For 8 crystals that contain silicon, we calculated the mean nearest-neighbour distance, density, effective electron mass and effective hole mass with LDA in CP2K 2026.2, and the results are collected in the table below.

| crystal | mean nearest-neighbour distance (Å) | density (g/cm³) | electron mass (mₑ) | hole mass (mₑ) |
|---|---|---|---|---|
| Zn2SiGeP4 (I-4) | 2.271 | 3.937 | 0.6 | 0.268 |
| MgSiN2 (Pna2_1) | 1.815 | 3.184 | 0.4 | 1.321 |
| MgSiAs2 (Pna2_1) | 2.395 | 3.652 | 0.4 | 0.279 |
| MgZn2Al2Si3N8 (Pm) | 1.794 | 4.127 | 0.4 | 0.990 |
| TiSi4Sn3S16 (I-4m2) | 2.238 | 3.324 | 0.7 | 1.052 |
| SiSn (wurtzite) | 2.557 | 4.713 | 0.1 | 0.135 |
| SiGe (zinc blende) | 2.373 | 4.062 | 0.3 | 0.166 |
| Si13C (R3) | 2.172 | 2.514 | 0.3 | 0.311 |

SiSn shows the largest mean nearest-neighbour distance in the set, 2.557 Å, and MgZn2Al2Si3N8 the smallest, 1.794 Å. There is a clear tendency for the effective hole mass to be smaller in crystals whose mean nearest-neighbour distance is larger. Exceptions do occur. MgSiN2 has a larger mean nearest-neighbour distance than MgZn2Al2Si3N8 (1.815 Å against 1.794 Å), yet its effective hole mass is larger (1.321 mₑ against 0.990 mₑ).